**Results for films that contain molybdenum: surface energy, mean nearest-neighbour distance and work function**

Calculations with PBEsol, performed in VASP, provide the surface energy, mean nearest-neighbour distance and work function of the 15 films that contain molybdenum tabulated below.

| crystal | crystal structure | film | surface energy (J/m²) | mean nearest-neighbour distance (Å) | work function (eV) |
|---|---|---|---|---|---|
| W5Mo(010) | Cmmm | 6.7 Å | 3.592 | 2.6734 | 4.9 |
| W3Mo2(010) | Fmmm | 4.4 Å | 3.264 | 2.5651 | 4.6 |
| WMo3(100) | C2/m | 13.3 Å | 3.214 | 2.6607 | 4.7 |
| Ta2W2Mo(010) | Fmm2 | 6.8 Å | 3.162 | 2.7107 | 4.9 |
| NbWMo(010) | Fmm2 | 6.8 Å | 3.149 | 2.7102 | 4.8 |
| TaWMo2(110) | Heusler | 4.5 Å | 3.123 | 2.5835 | 4.5 |
| TaMo2(001) | Cmcm | 11.2 Å | 3.097 | 2.6852 | 4.6 |
| FeMoSi2(100) | P2_1 | 9.3 Å | 2.974 | 2.3458 | 3.9 |
| Mo2N(10-11) | R-3m | 12.3 Å | 2.595 | 2.0952 | 4.0 |
| WMoSi4(101) | P4/mmm | 11.9 Å | 2.488 | 2.5535 | 5.1 |
| VMoN2(10-10) | P-3m1 | 4.8 Å | 2.327 | 2.0102 | 4.7 |
| TiMoSi2(100) | Pmn2_1 | 7.9 Å | 2.198 | 2.4309 | 4.4 |
| CoNiMoSi3(11-20) | R3m | 7.5 Å | 2.114 | 2.2919 | 4.7 |
| AgMo(010) | P2_1/m | 12.3 Å | 2.064 | 2.5436 | 4.6 |
| MoC(110) | zinc blende | 9.9 Å | 2.017 | 1.9790 | 4.9 |

The highest surface energy in the table belongs to W5Mo(010) (3.592 J/m²), whereas the lowest surface energy is found for MoC(110) (2.017 J/m²). As a rule, though not without exceptions, a higher surface energy is accompanied by a larger mean nearest-neighbour distance. The trend does not hold for all pairs. The surface energy of W3Mo2(010) is higher than that of TaMo2(001) (3.264 J/m² against 3.097 J/m²), but its mean nearest-neighbour distance is smaller (2.5651 Å against 2.6852 Å). For the rest of the table the mean surface energy is 2.423 J/m², whereas for the 7 crystals that contain tungsten it is 3.142 J/m².